Listed are 8 crystals that contain oxygen and their minimum direct gaps. The calculations used PW91 and were carried out in Quantum ESPRESSO 7.5. Relaxation of the structures was done earlier, using PBE. No calculation lies behind the mean atomic mass. It follows directly from the formula.

```
crystal             minimum direct gap (eV)  mean atomic mass (u)
Hf3TiO8 (I-42m)                       3.524                 59.28
ZrO2 (P2_1/c)                         3.686                 41.07
SrCaTi2O6 (Cmcm)                      2.075                 31.94
InAu7O4 (C2/m)                        0.557                129.80
SiGeO4 (C2)                           3.967                 27.45
BaSrHf2O6 (P4/mmm)                    4.036                 67.79
SnO2 (P6_222)                         1.845                 50.24
Nb2O5 (I4/mmm)                        1.056                 37.97
```

Between the minimum direct gap and the mean atomic mass, this table shows no clear connection.